Shear modulus and net spin moment per atom in a set of crystals that contain oxygen

Listed here are 7 crystals that contain oxygen together with their shear modulus and net spin moment per atom. The values come from PBEsol calculations run in the unnamed code. Not all of these crystals have necessarily been made. Calculations like these cannot tell, and some exist only on paper.

| crystal | structure | shear modulus (GPa) | net moment per atom (μB) |
|---|---|---|---|
| Ba2RuPbO6 | P4/mmm | 67.64 | 0.3 |
| TiFePb2O6 | P4/mmm | 90.85 | 0.3 |
| NiMoO4 | Cmcm | 44.69 | 0.3 |
| La2CoO4 | I4/mmm | 67.49 | 0.2 |
| MnGa2O4 | spinel | 63.25 | 0.0 |
| Ca2Ti2MnO8 | C2/m | 57.02 | 0.2 |
| Sr2MnO3 | Immm | 65.81 | 0.5 |

The shear modulus is highest for TiFePb2O6 and lowest for NiMoO4, with values of 90.85 GPa and 44.69 GPa. The shear modulus does not follow the net spin moment per atom in any clear way across this set.